# Results for films that contain gallium: mean nearest-neighbour distance and surface energy

The table below lists the mean nearest-neighbour distance and surface energy of 7 films that contain gallium, all of which were calculated with PET-MAD-S 1.6 in UPET.

| crystal | crystal structure | film | mean nearest-neighbour distance (Å) | surface energy (J/m²) |
|---|---|---|---|---|
| GaIn4Sb2P3(11-20) | R3m | 6.4 Å | 2.551 | 0.5 |
| AlGaIn2P4(010) | Cm | 4.0 Å | 2.349 | 0.7 |
| Ga2SeS2(100) | Imm2 | 5.6 Å | 2.228 | 0.5 |
| ZnGa2S4(101) | I-42m | 4.6 Å | 2.184 | 0.6 |
| ScAl2GaO6(10-10) | P-3m1 | 10.9 Å | 1.871 | 1.3 |
| AlGaO3(11-20) | R-3 | 7.3 Å | 1.838 | 1.9 |
| GaAlN2(11-20) | P3m1 | 6.2 Å | 1.836 | 2.2 |

Looking across the table, the surface energy and the mean nearest-neighbour distance mostly move in opposite directions, so that a higher surface energy usually comes with a smaller mean nearest-neighbour distance. The comparison between AlGaIn2P4(010) and Ga2SeS2(100) runs the other way. Although the surface energy of AlGaIn2P4(010) is higher, at 0.7 J/m² against 0.5 J/m², its mean nearest-neighbour distance is larger, at 2.349 Å against 2.228 Å. On average, the surface energy is 1.5 J/m² among the 4 crystals that contain aluminium, compared with 0.5 J/m² among the rest of the table.